# On the volume per atom and density of states near the Fermi level of crystals of space group Cmm2

The following table contains the volume per atom and density of states near the Fermi level of 12 crystals of space group Cmm2. These values were obtained by calculation with PBEsol, run in the unnamed code.

| crystal | volume per atom (Å³) | DOS within 0.2 eV of the Fermi level (states/eV per atom) |
|---|---|---|
| AlGa3Bi2As2 | 26.98 | 0.0 |
| Si5Sn2Pb | 25.36 | 0.1 |
| AlGa3As2N2 | 16.19 | 0.2 |
| Zn3CrAs2Cl2 | 19.62 | 0.2 |
| FeCu3Se2S2 | 19.07 | 0.4 |
| TaWMo2 | 15.92 | 0.4 |
| HfTiSiGe | 16.24 | 0.5 |
| TiNbSiGe | 15.47 | 0.5 |
| TaNbW2 | 16.51 | 0.7 |
| NiCu3Se2S2 | 18.38 | 0.7 |
| Fe5CoNi2 | 10.84 | 1.0 |
| TiTaMo2 | 16.02 | 1.1 |

On the whole, where the density of states near the Fermi level was higher, the volume per atom was smaller. This tendency did not hold for TaNbW2 and TaWMo2. Although TaNbW2 had the higher density of states near the Fermi level (0.7 states/eV per atom against 0.4 states/eV per atom), its volume per atom of 16.51 Å³ was larger than the 15.92 Å³ of TaWMo2. The density of states near the Fermi level ranged from 0.0 states/eV per atom for AlGa3Bi2As2 to 1.1 states/eV per atom for TiTaMo2.